We use the unnamed code with r2SCAN+D3(BJ)-ATM to calculate the outward shift of the neighbours and gap between filled and empty levels of 8 point defects in crystals that contain titanium. The table shows the results.

| crystal | crystal structure | defect | mean outward shift of neighbours (Å) | gap between filled and empty levels (eV) |
|---|---|---|---|---|
| Ba2TiSnO6 | Fm-3m | Sn-on-Ti antisite, cell of 40 atoms | 0.052 | 3.213 |
| Ba3Ti2SnO9 | Cmm2 | O vacancy (next to 1 Sn and 1 Ti), cell of 29 atoms | -0.040 | 1.881 |
| Zr2HfTiSi4O16 | C2 | O vacancy (site 3 of 8), cell of 23 atoms | -0.208 | 1.163 |
| Zr2HfTiO8 | I-4 | Ti vacancy, cell of 47 atoms | 0.163 | 0.823 |
| ZrTiS4 | P-3m1 | Zr-on-Ti antisite, cell of 24 atoms | 0.093 | 0.589 |
| ZrHf2TiO8 | P-42m | Hf vacancy, cell of 47 atoms | 0.224 | 0.045 |
| BaTiO3 | P4mm | Ti vacancy, cell of 39 atoms | 0.185 | 0.000 |
| Ba2ZrTiO6 | P4mm | Ti vacancy, cell of 39 atoms | 0.128 | 0.000 |

Crystals with a larger outward shift of the neighbours tend to have a smaller gap between filled and empty levels. The trend breaks for the Sn-on-Ti antisite in Ba2TiSnO6 and the O vacancy in Zr2HfTiSi4O16. Although the outward shift of the neighbours of the Sn-on-Ti antisite in Ba2TiSnO6 is larger (0.052 Å, compared with -0.208 Å for the O vacancy in Zr2HfTiSi4O16), the gap between filled and empty levels of the Sn-on-Ti antisite in Ba2TiSnO6 is larger (3.213 eV, compared with 1.163 eV). Averaged over the 5 crystals that contain zirconium, the gap between filled and empty levels is 0.524 eV. For the remaining crystals, the mean is 1.698 eV.